Minimum direct gap and effective electron mass of crystals that contain potassium

For 12 crystals that contain potassium, the table gives the minimum direct gap and effective electron mass as calculated in GPAW at the r2SCAN level. Structure relaxation was done separately, with PBEsol, before these runs. The mean atomic mass is not a calculated result. It follows directly from the formula.

```
crystal    structure  minimum direct gap (eV)  mean atomic mass (u)  electron mass (mₑ)
K3Cr2CuO8      P-3m1                    1.172                  29.5                 2.4
KLuHf2Se6       Amm2                    1.201                 104.5                 0.6
K3Li3AsP         R3m                    1.741                  30.5                 0.2
RbKO          P4/nmm                    2.065                  46.9                 0.4
KCaZrBiO6      F-43m                    2.276                  47.5                 0.4
KGaSe2         I-42d                    2.340                  66.7                 0.3
KInP2S7           C2                    2.508                  40.0                 1.3
KScO2       I4_1/amd                    3.102                  29.0                 0.8
KCaZrTaO6      F-43m                    3.280                  44.7                 0.5
KInP2O7           C2                    4.749                  29.8                 0.6
K2SnF6           P-3                    6.309                  34.5                 0.7
CsKHfF6         P3m1                    8.186                  51.6                 0.7
```

Knowing the effective electron mass of a crystal in this table tells little about its minimum direct gap.